## Formation energy and mean nearest-neighbour distance for a set of crystals that contain indium

The table lists formation energy and mean nearest-neighbour distance for 9 crystals that contain indium, calculated with PBE in the unnamed code. The mean atomic mass is not a calculated result. It follows from the chemical formula.

```
crystal        structure  mean atomic mass (u)  formation energy (eV/atom)  mean nearest-neighbour distance (Å)
Ga3InBi4              Cm                   145                        0.04                                2.811
AlInBiP             P3m1                    95                       -0.03                                2.615
In2Tl2CdAs4Se        R3m                   113                       -0.15                                2.694
YGaIn2N4              Cm                    56                       -0.35                                2.088
ScGaInN3            I4mm                    45                       -0.42                                2.121
YAl2InN4            Cmmm                    39                       -0.58                                2.240
AlGaIn2SeS5           P1                    57                       -0.62                                2.469
Sc2Ga2InN5            Cm                    41                       -0.63                                2.135
Y2Sc3InN6             Pm                    43                       -1.36                                2.164
```

Of all entries, Ga3InBi4 shows the highest formation energy (0.04 eV/atom) and Y2Sc3InN6 the lowest (-1.36 eV/atom). A higher formation energy mostly goes with a higher mean atomic mass in this table. Compared with AlGaIn2SeS5, ScGaInN3 has a higher formation energy (-0.42 eV/atom against -0.62 eV/atom) but a lower mean atomic mass (45 u against 57 u), contrary to the tendency. Likewise, YAl2InN4 has a higher formation energy than Y2Sc3InN6 (-0.58 eV/atom against -1.36 eV/atom) and yet a mean atomic mass that is lower (39 u against 43 u). Of the crystals listed, 3 contain scandium. Their mean formation energy is -0.80 eV/atom, against -0.28 eV/atom for the others.